Computed density, volume per atom and formation energy of crystals that contain tantalum

For 9 crystals that contain tantalum, the table gives the density, volume per atom and formation energy that CP2K yields at the PBEsol level.

| crystal | structure | density (g/cm³) | volume per atom (Å³) | formation energy (eV/atom) |
|---|---|---|---|---|
| Ta2MoN3 | P3 | 12.59 | 10.99 | -1.1461 |
| Ta2VN3 | P3 | 11.94 | 10.54 | -1.4108 |
| TaNbCN | P31m | 11.39 | 10.93 | -0.8880 |
| ZrTa3Si8 | Amm2 | 7.81 | 15.22 | -0.4300 |
| TaNbAg2O6 | C2 | 6.13 | 15.87 | -1.9573 |
| Ta2VAl9 | Fmmm | 5.88 | 15.43 | -0.2946 |
| Ca2TaAlO6 | I4/m | 5.75 | 11.09 | -3.1736 |
| Ta2Se5 | C2/m | 5.33 | 33.68 | -0.3150 |
| TaNbO5 | Pmc2_1 | 4.93 | 17.01 | -2.7243 |

- Ta2Se5 shows the largest volume per atom in the table (33.68 Å³), while Ta2VN3 shows the smallest (10.54 Å³).
- Where the density is higher, the volume per atom is usually smaller.
- TaNbAg2O6 and Ca2TaAlO6 run against this tendency: TaNbAg2O6 has the higher density of the two (6.13 g/cm³ against 5.75 g/cm³), yet its volume per atom, 15.87 Å³, is larger than that of Ca2TaAlO6, 11.09 Å³.
- TaNbAg2O6 has more volume per atom than Ca2TaAlO6, yet it is denser. Its atoms weigh 58.6 u on average, compared with 38.4 u for Ca2TaAlO6, and this accounts for the difference.
- The mean volume per atom reaches 10.82 Å³ among the 3 crystals that contain nitrogen and 18.05 Å³ among the rest.